Bulk modulus, volume per atom and longitudinal speed of sound for a set of crystals that contain zinc

For this part of the work we calculated the bulk modulus, volume per atom and longitudinal speed of sound of 8 crystals that contain zinc, using PBEsol as implemented in Quantum ESPRESSO, and the results are collected in the table below.

\begin{tabular}{lrrrr}
\hline
crystal & structure & bulk modulus (GPa) & volume per atom (Å³) & longitudinal speed of sound (km/s) \\
\hline
ZnMoN2 & P6\_3/mmc & 277.3 & 9.638 & 7.3 \\
ZnGeN2 & R3m & 164.1 & 11.499 & 6.7 \\
Mg2ZnCdO4 & Pm & 119.3 & 12.854 & 5.9 \\
SrCaZnN2 & Cmcm & 78.8 & 17.129 & 5.6 \\
Zn2Cu3Pd & P-3m1 & 155.0 & 12.547 & 4.6 \\
ZnPt & P4/mmm & 206.2 & 13.903 & 4.4 \\
Zn2CdSe3 & P3m1 & 59.8 & 24.180 & 4.0 \\
ZnCd3Te4 & P3m1 & 43.1 & 32.737 & 3.3 \\
\hline
\end{tabular}

The longitudinal speed of sound ranges from 3.3 km/s for ZnCd3Te4 up to 7.3 km/s for ZnMoN2. In most cases, the crystals whose volume per atom is larger are those whose longitudinal speed of sound is lower. This tendency does not hold everywhere. Mg2ZnCdO4 has a larger volume per atom than Zn2Cu3Pd (12.854 Å³ against 12.547 Å³), yet its longitudinal speed of sound of 5.9 km/s is higher than the 4.6 km/s of Zn2Cu3Pd. The 3 crystals that contain nitrogen have a mean longitudinal speed of sound of 6.5 km/s, against 4.4 km/s for the remaining ones.